# Table of electron affinity, ionisation energy and minimum direct gap for films with (100) faces

Listed are 19 films with (100) faces with their electron affinity, ionisation energy and minimum direct gap, all computed at the HSE06 level in VASP 6.6.1. The structures used here are those relaxed with PBEsol.

```
crystal            crystal structure                     film  electron affinity (eV)  ionisation energy (eV)  minimum direct gap (eV)
Ra4Ba6Sr5S15(100)                  –  11 Å, Ra at the surface                     1.5                    4.12                      2.6
PdSeS(100)                    Pca2_1                   11.5 Å                     4.6                    5.16                      1.0
Zn5TeSeS3(100)                  Imm2                    7.9 Å                     3.2                    5.66                      2.5
ZrGeO4(100)                    I-4m2                    5.7 Å                     3.2                    7.50                      4.4
Si2Ge3Sn(100)                  I-4m2          4.1 Å, H-capped                     2.9                    5.11                      2.2
In2Te5(100)                     I4/m                   12.0 Å                     4.2                    5.88                      1.8
HgTe(100)                zinc blende                   11.5 Å                     4.2                    5.25                      1.0
YAgTe2(100)                  P-42_1m                    6.9 Å                     3.8                    5.83                      2.0
SnPb4Se5(100)                 I4/mmm                    4.3 Å                     3.1                    4.98                      1.9
LiSbTe2(100)                 P-42_1m                   14.6 Å                     4.3                    5.13                      1.1
Si2Ge(100)                      C2/m         11.7 Å, H-capped                     3.3                    4.99                      1.7
LaTeF(100)                    P4/nmm                   10.6 Å                     2.6                    4.63                      2.0
SiGe(100)                      I-4m2          7.9 Å, H-capped                     3.1                    4.98                      1.8
ZrGeTe(100)                   P4/nmm                   11.6 Å                     4.1                    4.25                      0.2
KMg3Tl2Bi3(100)                    –   7 Å, Tl at the surface                     4.0                    4.65                      0.6
LiBeAs(100)                   P4/nmm                   14.9 Å                     2.6                    4.53                      2.2
CdPbS2(100)                   Pmn2_1                    3.9 Å                     3.4                    5.58                      2.1
GaIn2As3(100)                   Imm2                    8.4 Å                     3.6                    5.30                      1.7
Si3Ge2Sn(100)                   Imm2          8.0 Å, H-capped                     3.2                    4.81                      1.6
```

- The electron affinity mostly falls as the minimum direct gap rises, being smaller in crystals whose minimum direct gap is larger.
- ZrGeO4(100) and LaTeF(100) run against the tendency. ZrGeO4(100) has the larger minimum direct gap, 4.4 eV against 2.0 eV, yet the larger electron affinity, 3.2 eV against 2.6 eV.
- Another exception concerns YAgTe2(100), whose minimum direct gap of 2.0 eV is larger than the 1.6 eV of Si3Ge2Sn(100), but whose electron affinity of 3.8 eV is larger than the 3.2 eV of Si3Ge2Sn(100).